Crystals of space group P4/nbm that contain nickel: formation energy and volume per atom

This table covers 9 crystals of space group P4/nbm that contain nickel. Its columns give the formation energy and volume per atom. The numbers come from PBE calculations run in VASP. The mean atomic mass is not a calculated result. It follows directly from the chemical formula.

```
crystal	mean atomic mass (u)	formation energy (eV/atom)	volume per atom (Å³)
NiBi4	178.92	0.035	27.8
Pr2Ga12Ni	78.48	-0.400	19.2
Nd2Ga12Ni	78.92	-0.404	19.1
Dy2Al12Ni	47.17	-0.288	18.7
Tb2Ga12Ni	80.88	-0.368	18.6
Dy2Ga12Ni	81.36	-0.359	18.5
Tm2Al12Ni	48.02	-0.260	18.5
Ho2Ga12Ni	81.68	-0.347	18.4
Er2Ga12Ni	81.99	-0.336	18.4
```

Now split the table into two groups. 6 crystals contain gallium. Their mean volume per atom is 18.7 Å³. The remaining crystals have a mean volume per atom of 21.7 Å³. Next, compare the mean atomic mass with the volume per atom. In this table, the two show no clear relation.